The surface energy, ionisation energy and band gap given below were computed for 12 films that contain magnesium at the PBE level, with VASP used for all runs.

| crystal | crystal structure | film | surface energy (J/m²) | ionisation energy (eV) | band gap (eV) |
|---|---|---|---|---|---|
| Mg6SiGe2(100) | Immm | 9.1 Å | 0.745 | 3.8 | 0.3 |
| MgSiN2(100) | Pna2_1 | 5.3 Å | 1.701 | 4.8 | 2.3 |
| MgGeP2(110) | I-42d | 6.2 Å | 0.709 | 5.3 | 0.6 |
| MgZnO2(100) | Ama2 | 4.9 Å | 1.299 | 5.4 | 1.8 |
| MgBe2Pb2S5(100) | C2/m | 6.4 Å | 0.088 | 5.4 | 0.8 |
| SrMgO2(001) | Pnma | 11.4 Å | 1.016 | 5.5 | 2.7 |
| MgCd2O3(11-20) | P3m1 | 7.0 Å | 0.750 | 5.6 | 1.1 |
| MgTe2(111) | Pa-3 | 12.3 Å | 0.642 | 5.6 | 0.7 |
| MgCdTe2(11-20) | P3m1 | 4.6 Å | 0.204 | 5.8 | 2.5 |
| MgZnSeS(11-20) | P3m1 | 12.1 Å | 0.294 | 6.0 | 2.3 |
| Mg3TeSeS(11-20) | P3m1 | 4.3 Å | 0.305 | 6.1 | 3.0 |
| Mg2SeS(11-20) | R3m | 8.3 Å | 0.475 | 6.3 | 2.9 |

Where a crystal has a higher ionisation energy than another, its band gap is in most cases larger as well. Exceptions exist, such as MgTe2(111) compared with MgSiN2(100). The ionisation energy of MgTe2(111) (5.6 eV) is higher than that of MgSiN2(100) (4.8 eV), but its band gap (0.7 eV) is smaller than 2.3 eV.

A mean band gap of 2.7 eV is obtained for the 3 crystals that contain selenium, compared with 1.4 eV for the others. The band gap of SrMgO2(001) (2.7 eV) and that of MgTe2(111) (0.7 eV) differ clearly, even though their ionisation energy is almost the same (5.5 eV and 5.6 eV). In terms of band gap, Mg3TeSeS(11-20) comes out on top with 3.0 eV, and Mg6SiGe2(100) at the bottom with 0.3 eV.